**Calculated effective electron mass and band gap for a set of crystals that contain selenium**

Calculations with PBE in GPAW provided the effective electron mass and band gap of the 6 crystals that contain selenium collected in the following table. The mean atomic mass given in the table is not a result of the calculations. It follows directly from the chemical formula.

| crystal | electron mass (mₑ) | mean atomic mass (u) | band gap (eV) |
|---|---|---|---|
| Li4SiGeSe6 (Cm) | 0.7 | 50 | 1.6 |
| Mg4ZnCd3Se3S5 (Cm) | 0.2 | 56 | 1.7 |
| MgZn4Cd3Se3S5 (Cm) | 0.1 | 64 | 1.2 |
| Ga6Se7 (P2_1/m) | 0.4 | 75 | 0.7 |
| Zn3Te2Se (P3m1) | 0.1 | 88 | 0.6 |
| LiTl2Bi3Se6 (C2/m) | 0.2 | 126 | 0.4 |

The mean atomic mass and the band gap vary largely in opposite directions: a higher mean atomic mass usually coincides with a smaller band gap. A counterexample is provided by Mg4ZnCd3Se3S5 and Li4SiGeSe6. With a mean atomic mass of 56 u, Mg4ZnCd3Se3S5 exceeds the 50 u of Li4SiGeSe6 in this respect, yet its band gap is larger: 1.7 eV, as opposed to 1.6 eV for Li4SiGeSe6. The band gap ranges from 0.4 eV for LiTl2Bi3Se6 to 1.7 eV for Mg4ZnCd3Se3S5. With PBE, computed band gaps tend to fall below those obtained by measurement.